# Point defects in crystals that contain germanium: maximum gap near the Fermi level and maximum atomic spin moment

Listed below are 6 point defects in crystals that contain germanium with their maximum gap near the Fermi level and maximum atomic spin moment, as obtained from vdW-DF-C09 calculations in SIESTA. Lattice parameters and atomic positions come from an earlier relaxation with PBE.

```
crystal  crystal structure                                      defect  max. gap near the Fermi level (eV)  max. spin moment of an atom (μB)
Si2GeO6                 C2                  Ga-doped, cell of 36 atoms                                4.06                              0.17
SiGeN2O                 Cm                  In-doped, cell of 30 atoms                                2.84                              0.20
SiGeO4              C222_1            F interstitial, cell of 25 atoms                                3.84                              0.24
Si2GeN4                 Pm                   C-doped, cell of 28 atoms                                2.60                              0.70
GeSn3O8               Cmmm  Sn vacancy (site 1 of 2), cell of 23 atoms                                0.54                              0.71
Ge2N2O              Cmc2_1                Ge vacancy, cell of 29 atoms                                1.54                              0.90
```

Of all entries, Ga-doped Si2GeO6 has the largest maximum gap near the Fermi level, 4.06 eV, and the Sn vacancy in GeSn3O8 the smallest maximum gap near the Fermi level, 0.54 eV. Crystals with a larger maximum gap near the Fermi level tend to have a smaller maximum atomic spin moment. Against the trend, the F interstitial in SiGeO4, although its maximum gap near the Fermi level (3.84 eV) is larger than that of In-doped SiGeN2O (2.84 eV), has a maximum atomic spin moment of 0.24 μB, which is larger than the 0.20 μB of In-doped SiGeN2O.